This table covers 12 crystals that contain oxygen. For each of them it gives the minimum optical phonon frequency, maximum zone-centre phonon frequency without LO shift and band gap. The values come from PBEsol calculations run in VASP 6.6.1.

| crystal | structure | min. optical phonon at Γ (cm⁻¹) | max. phonon at Γ, no LO shift (cm⁻¹) | band gap (eV) |
|---|---|---|---|---|
| MgH2SO5 | C2/c | 80 | 3099 | 5.63 |
| SrZr2PbO6 | Cmmm | −86 | 757 | 2.96 |
| LuScV2O8 | I-4m2 | 83 | 932 | 2.71 |
| NaPCO | R3m | 47 | 1798 | 2.51 |
| HfSn3O8 | C222 | 99 | 762 | 2.43 |
| CaZrSeO2 | P4/mmm | −226 | 470 | 1.83 |
| Sr4P2O | I4/mmm | 50 | 380 | 1.08 |
| MgZn5O6 | C2 | 113 | 550 | 1.00 |
| CrIn2O6 | P-31m | −134 | 736 | 0.46 |
| CuSbSeO | R3m | 42 | 281 | 0.31 |
| NaScPd6O8 | Pm-3 | 126 | 614 | 0.00 |
| Zn3CdO4 | P3m1 | 45 | 564 | 0.00 |

Where the band gap is larger, the maximum zone-centre phonon frequency without LO shift is mostly higher too. Sr4P2O and NaScPd6O8 go against this tendency. Sr4P2O has the larger band gap, 1.08 eV against 0.00 eV. Yet its maximum zone-centre phonon frequency without LO shift is lower, 380 cm⁻¹ against 614 cm⁻¹. PBEsol usually gives band gaps below the measured values. The phonon table lists imaginary frequencies as negative numbers. Each such entry shows that the structure is not stable in this form. Whether all of these crystals can be made is not settled by calculations of this kind. Some are known only on paper.